# Crystals that contain aluminium: calculated effective hole mass and effective electron mass

Calculations with PBE+D3(BJ) in CP2K 2026.2 provided the effective hole mass and effective electron mass of 14 crystals that contain aluminium, which are listed in the table below. Before these calculations, all structures were relaxed with PBEsol. The column with the mean atomic mass is derived from the formula and not from any calculation.

```
crystal,structure,mean atomic mass (u),hole mass (mₑ),electron mass (mₑ)
Al2GaInO6,Cm,33.5,3.569,0.31
Zn2Al3InO8,R-3m,32.5,1.765,0.30
Al2Ga2Bi2Se9,Pbam,88.1,1.622,0.14
Al3InB2N6,P1,25.1,0.930,0.44
AlN,wurtzite,20.5,0.666,0.30
Al8AsP7,P3m1,31.7,0.412,0.32
Al2AsP,R3m,40.0,0.283,0.32
AlGaInP3,Cm,50.7,0.249,0.36
AlGa5As2P4,Cm,54.1,0.193,0.13
Al4Sb3As,P-43m,68.5,0.183,0.17
AlGaSbP,Cm,62.4,0.168,0.10
AlGa2As3,Cm,65.2,0.120,0.05
AlIn5As3P3,P3m1,76.6,0.086,0.03
AlGa8InAs10,P-4,72.4,0.068,0.03
```

In general, a larger effective hole mass goes with a larger effective electron mass, although the trend is not strict. The comparison of Al2Ga2Bi2Se9 with AlGaInP3 departs from the trend: the effective hole mass is 1.622 mₑ for Al2Ga2Bi2Se9 and 0.249 mₑ for AlGaInP3, but the effective electron mass is 0.14 mₑ and 0.36 mₑ, so Al2Ga2Bi2Se9 has the smaller value. The trend also fails for Al2GaInO6 relative to Al3InB2N6. Although the effective hole mass of Al2GaInO6, at 3.569 mₑ, is larger than the 0.930 mₑ of Al3InB2N6, the effective electron mass of Al2GaInO6 is smaller, with 0.31 mₑ compared with 0.44 mₑ. The effective hole mass ranges from 0.068 mₑ for AlGa8InAs10 to 3.569 mₑ for Al2GaInO6. These calculations leave open whether every crystal listed can be made, and several exist only on paper.